The table holds 14 crystals of space group P3_121. It lists their density, lattice parameter a and formation energy. SevenNet 0.13.0 was used to compute these with SevenNet-0. The mean atomic mass is not a calculated result. It follows from the formula.

| crystal | density (g/cm³) | a (Å) | mean atomic mass (u) | formation energy (eV/atom) |
|---|---|---|---|---|
| GeSe2 | 4.517 | 6.2945 | 76.86 | −0.22 |
| GaBiO4 | 5.896 | 5.1784 | 57.12 | −1.05 |
| SnO2 | 4.721 | 5.3771 | 50.24 | −1.37 |
| GaSbO4 | 4.380 | 5.2551 | 42.58 | −1.43 |
| GaAsO4 | 3.954 | 5.1077 | 34.77 | −1.51 |
| BSbO4 | 4.457 | 4.7805 | 32.76 | −1.65 |
| GeO2 | 4.045 | 5.0810 | 34.88 | −1.67 |
| BAsO4 | 3.815 | 4.6298 | 24.95 | −1.67 |
| AlSbO4 | 3.632 | 5.2991 | 35.46 | −1.93 |
| AlAsO4 | 3.167 | 5.1280 | 27.65 | −2.01 |
| GaPO4 | 3.335 | 5.0190 | 27.45 | −2.16 |
| BPO4 | 2.939 | 4.5405 | 17.63 | −2.31 |
| AlPO4 | 2.450 | 5.0610 | 20.33 | −2.70 |
| SiO2 | 2.487 | 5.0203 | 20.03 | −2.84 |

The lattice parameter a ranges from 4.5405 Å to 6.2945 Å. The low end is BPO4. The high end is GeSe2. Crystals with a higher mean atomic mass mostly have a larger lattice parameter a as well. This is a tendency, not a strict rule. An exception: BSbO4 has a mean atomic mass of 32.76 u, above the 20.33 u of AlPO4. Its lattice parameter a, 4.7805 Å, is smaller than the 5.0610 Å of AlPO4. The series BAsO4 4.6298 Å, AlAsO4 5.1280 Å, GaAsO4 5.1077 Å replaces one element by the next in its group. The lattice parameter a shows no steady direction.